# A look at the outward shift of the neighbours, maximum shift of a host atom and defect formation energy of yttrium vacancies

What follows is a table of outward shift of the neighbours, maximum shift of a host atom and defect formation energy for 8 yttrium vacancies, all of it calculated with PBEsol in Quantum ESPRESSO.

| crystal | crystal structure | defect | mean outward shift of neighbours (Å) | max. shift of a host atom (Å) | defect formation energy (eV) |
|---|---|---|---|---|---|
| YIn2N3 | P-3m1 | Y vacancy, cell of 23 atoms | 0.134 | 0.1 | 8.329 |
| YSc2InN4 | I-4m2 | Y vacancy, cell of 31 atoms | 0.073 | 0.1 | 9.003 |
| YScGaInN4 | P2/m | Y vacancy, cell of 31 atoms | 0.104 | 0.3 | 8.094 |
| YSc2N3 | P-3m1 | Y vacancy, cell of 23 atoms | 0.135 | 0.1 | 8.696 |
| YSb | rock salt | Y vacancy, cell of 31 atoms | −0.043 | 0.0 | 4.814 |
| LaYB4C4 | P4/m | Y vacancy, cell of 39 atoms | 0.023 | 0.1 | 3.971 |
| Y2PCl3 | P4/mmm | Y vacancy, cell of 23 atoms | 0.062 | 0.1 | 5.438 |
| YRh2 | cubic Laves | Y vacancy, cell of 23 atoms | −0.059 | 0.4 | 1.143 |

I see a general tendency for the defect formation energy to be higher when the outward shift of the neighbours is larger. It is a tendency, not a law. The Y vacancy in YIn2N3 and the Y vacancy in YSc2InN4 break the pattern. With 0.134 Å, the Y vacancy in YIn2N3 has the larger outward shift of the neighbours (against 0.073 Å for the Y vacancy in YSc2InN4), while its defect formation energy of 8.329 eV is lower than the 9.003 eV of the Y vacancy in YSc2InN4. All defects here are neutral, and I give their energies for atoms exchanged with the pure elements.